### Table of crystals that contain tin with their computed band gap and effective electron mass

For 6 crystals that contain tin we calculated the band gap and effective electron mass with PBE in PySCF 2.15.1, and the table collects the results. The crystal structures were relaxed beforehand with r2SCAN, and these calculations start from those structures. The column with the mean atomic mass needs no calculation at all. You can read it off the formula. Band gaps calculated with PBE are usually smaller than measured ones. These results say nothing about whether every crystal here can be made. Some are known only on paper.

```
crystal              structure  band gap (eV)  mean atomic mass (u)  electron mass (mₑ)
Si7SnC8                     Pm          1.625                 25.71                0.34
Hf2SiSnO8                I-4m2          3.688                 52.65                0.60
HfSnSO2                 P4/mmm          0.750                 72.25                0.13
CsSnBr3       cubic perovskite          0.597                 98.27                0.13
SnPb2Te2S                   Cm          0.381                136.73                0.16
Sn2Pb4Te4SeS                Cm          0.430                140.64                0.15
```

The band gap is largest for Hf2SiSnO8 (3.688 eV) and smallest for SnPb2Te2S (0.381 eV). Roughly speaking, the crystals with the higher mean atomic mass are the ones with the smaller band gap, though there are exceptions.

Not every pair fits. For Hf2SiSnO8 the mean atomic mass is 52.65 u and for Si7SnC8 it is 25.71 u, so Hf2SiSnO8 is ahead there. Its band gap, however, is larger: 3.688 eV for Hf2SiSnO8, 1.625 eV for Si7SnC8. The 3 crystals that contain sulfur have a mean band gap of 0.520 eV. For the rest, the mean is 1.970 eV.